**Table of lattice parameter a and elastic constant C11 for crystals of the CdI2 type**

With VASP 6.6.1, the lattice parameter a and elastic constant C11 were computed at the r2SCAN+D3(BJ) level for 7 crystals of the CdI2 type, which are collected in the following table.

| crystal | a (Å) | C11 (GPa) |
|---|---|---|
| SiSe2 | 3.48 | 171.0 |
| TiS2 | 3.40 | 158.0 |
| PdSe2 | 3.75 | 148.5 |
| TaSe2 | 3.49 | 145.9 |
| PdTe2 | 4.05 | 128.7 |
| ZrSe2 | 3.79 | 118.6 |
| ZrTe2 | 3.98 | 75.6 |

The elastic constant C11 ranges from 75.6 GPa for ZrTe2 to 171.0 GPa for SiSe2. Crystals with a higher elastic constant C11 tend to have a smaller lattice parameter a. Against this tendency, the lattice parameter a of SiSe2 (3.48 Å) is larger than that of TiS2 (3.40 Å), even though the elastic constant C11 of SiSe2 (171.0 GPa) is higher than that of TiS2 (158.0 GPa).